## Calculated values of minimum direct gap and mean nearest-neighbour distance for single layers

For 11 single layers, the minimum direct gap and mean nearest-neighbour distance were calculated with PBEsol, using GPAW 26.7.0, and are given in the following table.

```
crystal     minimum direct gap (eV)  mean nearest-neighbour distance (Å)
BaBi2Te4                      1.301                               3.1675
PbCl2                         3.550                               2.8910
CsF                           4.676                               2.8676
GeSb2Te2S2                    0.205                               2.7885
Pt2SnSe6                      1.306                               2.5197
W4Se7S                        1.657                               2.4800
ZnCl2                         4.635                               2.4453
Ga6Se5S                       2.276                               2.4252
GaTeCl                        2.459                               2.3492
CaAl2S4                       1.665                               2.2957
AlPS4                         2.141                               2.1086
```

Of all crystals listed, BaBi2Te4 has the largest mean nearest-neighbour distance (3.1675 Å) and AlPS4 the smallest (2.1086 Å). The mean nearest-neighbour distance gives no reliable indication of the minimum direct gap in this set. Although the mean nearest-neighbour distance of W4Se7S (2.4800 Å) is close to that of ZnCl2 (2.4453 Å), their minimum direct gap differs markedly: 1.657 eV against 4.635 eV.